Using the unnamed code at the PBEsol level, we obtain the outward shift of the neighbours, defect formation energy and density of states near the Fermi level of 14 point defects in crystals that contain aluminium, listed in the table.

```
crystal	crystal structure	defect	mean outward shift of neighbours (Å)	defect formation energy (eV)	DOS within 0.4 eV of the Fermi level (states/eV per atom)
Sc3AlCu2	P4/mmm	Al-on-Sc antisite (8-fold site), cell of 24 atoms	-0.081	0.06	0.71
TiTaAl2	P4/mmm	Al vacancy, cell of 31 atoms	-0.024	3.00	0.66
AlTlNi6N2	P4/mmm	Al vacancy, cell of 39 atoms	0.096	2.02	0.61
Al3CoRhRu	Amm2	Al vacancy (next to 6 Al, 2 Co, 2 Rh and 4 Ru), cell of 23 atoms	-0.020	4.43	0.60
Al3CoNi2	P-3m1	Ni vacancy, cell of 35 atoms	-0.073	1.06	0.56
CaAl2Ni3	P6/mmm	Ca vacancy, cell of 35 atoms	0.048	2.45	0.49
Ti4Al2WC3	R3m	W-on-Al antisite (next to 6 Al and 6 Ti), cell of 40 atoms	-0.014	2.36	0.44
ThAl4C4	I4/m	Al vacancy, cell of 26 atoms	0.088	5.97	0.40
Al8NiCuMo2	P4/mmm	Mo vacancy (next to 8 Al and 2 Ni), cell of 23 atoms	-0.051	3.10	0.39
Hf2AlN	P6_3/mmc	Al-on-Hf antisite, cell of 32 atoms	-0.078	2.20	0.33
CaAl8Au4Si	P4mm	Au vacancy (site 1 of 4), cell of 27 atoms	-0.141	2.74	0.31
Al6Cu5Rh	Pmmm	Rh-on-Cu antisite (next to 8 Al and 6 Cu), cell of 24 atoms	0.003	-2.03	0.25
TaNbAl6	Cmmm	Nb vacancy, −0.75% biaxial strain in the (010) plane, cell of 31 atoms	-0.021	2.51	0.25
Al8Mo3	C2/m	Mo vacancy (12-fold site), cell of 32 atoms	-0.019	0.84	0.25
```

The outward shift of the neighbours is largest for the Al vacancy in AlTlNi6N2, at 0.096 Å, and smallest for the Au vacancy in CaAl8Au4Si, at -0.141 Å. For these crystals, knowing the defect formation energy tells us little about the outward shift of the neighbours. All defects carry no charge. Their energies assume that atoms are exchanged with the pure elements.